## The volume per atom, degree of spin polarisation near the Fermi level and maximum atomic spin moment of crystals that contain molybdenum

The table below lists the volume per atom, degree of spin polarisation near the Fermi level and maximum atomic spin moment of 6 crystals that contain molybdenum, calculated with PBEsol in GPAW.

| crystal | structure | volume per atom (Å³) | degree of spin polarisation (%) | max. spin moment of an atom (μB) |
|---|---|---|---|---|
| NaMoF6 | Fm-3m | 18.16 | 100 | 0.820 |
| In2FeCu4Mo | R-3m | 14.25 | 26 | 2.776 |
| FeMo2 | CdI2 type | 14.07 | 20 | 2.288 |
| CoMoSi4 | Cmmm | 12.75 | 4 | 0.500 |
| Co3Mo | Cu3Au type | 11.16 | 2 | 0.207 |
| MnMo | R-3m | 13.18 | 0 | 0.516 |

In the table, NaMoF6 has the largest volume per atom and Co3Mo the smallest, with values of 18.16 Å³ and 11.16 Å³ respectively. On the whole, crystals with a larger maximum atomic spin moment also tend to have a larger volume per atom, although the trend is not without exceptions. In2FeCu4Mo is one case that doesn't fit. Its maximum atomic spin moment of 2.776 μB is larger than the 0.820 μB of NaMoF6. Its volume per atom of 14.25 Å³ is smaller than the 18.16 Å³ of NaMoF6.